# Computed surface energy and mean nearest-neighbour distance of selected films that contain copper

The table below gives the surface energy and mean nearest-neighbour distance of 8 films that contain copper. All values were calculated with MACE-MPA-0 in MACE.

```
crystal         crystal structure    film  surface energy (J/m²)  mean nearest-neighbour distance (Å)
TiAl3Cu(11-20)               P3m1   8.3 Å                   1.22                                2.548
Al3Cu4(11-20)                R-3m   5.4 Å                   1.11                                2.521
CuIr(110)                  P4/mmm   3.8 Å                   1.93                                2.523
Ni2Cu3(001)                  C2/m   4.0 Å                   2.18                                2.423
NiCu2Sn(001)                 Cmcm   6.5 Å                   0.95                                2.606
Al4Cu(001)                   C2/m   5.9 Å                   0.84                                2.590
ZnCu(110)               CsCl type  10.5 Å                   1.04                                2.553
CuSn(10-10)             NiAs type   3.6 Å                   0.54                                2.596
```

No crystal in the table exceeds the surface energy of Ni2Cu3(001), which is 2.18 J/m², and none falls below that of CuSn(10-10), which is 0.54 J/m². On the whole, a larger mean nearest-neighbour distance goes together with a lower surface energy in this table. One exception is TiAl3Cu(11-20). Its mean nearest-neighbour distance is larger than that of Al3Cu4(11-20) (2.548 Å against 2.521 Å), and still its surface energy, at 1.22 J/m², is higher than that of Al3Cu4(11-20), at 1.11 J/m². Al3Cu4(11-20) and CuIr(110) have nearly the same mean nearest-neighbour distance (2.521 Å and 2.523 Å) but clearly different surface energy (1.11 J/m² and 1.93 J/m²).